Worked example: maximum shift of a host atom and outward shift of the neighbours of point defects in crystals that contain copper

Here we look at 6 point defects in crystals that contain copper. Their maximum shift of a host atom and outward shift of the neighbours, given in the table, come from calculations with MACE-MPA-0 carried out in MACE.

```
crystal    crystal structure                                                       defect  max. shift of a host atom (Å)  mean outward shift of neighbours (Å)
Na2TiCuS4              P-6m2            Cu-on-S antisite (next to 3 Cu), cell of 32 atoms                           0.47                                 0.390
ScInCu              P6_3/mmc                                 In vacancy, cell of 35 atoms                           0.22                                -0.072
CuS2                    Pa-3                           Cu-on-S antisite, cell of 24 atoms                           0.21                                -0.214
Al4Cu3                  C2/m  Al-on-Cu antisite (next to 7 Al and 5 Cu), cell of 35 atoms                           0.18                                 0.037
ScInCu2O4               P2/m            In-on-Cu antisite (site 2 of 2), cell of 32 atoms                           0.17                                 0.120
Al3CoCuIr               P4mm                                 Cu vacancy, cell of 23 atoms                           0.07                                -0.033
```

The outward shift of the neighbours ranges from -0.214 Å for the Cu-on-S antisite in CuS2 up to 0.390 Å for the Cu-on-S antisite in Na2TiCuS4. Sorting the crystals by maximum shift of a host atom leaves the outward shift of the neighbours scattered, so within this table the two are not clearly related.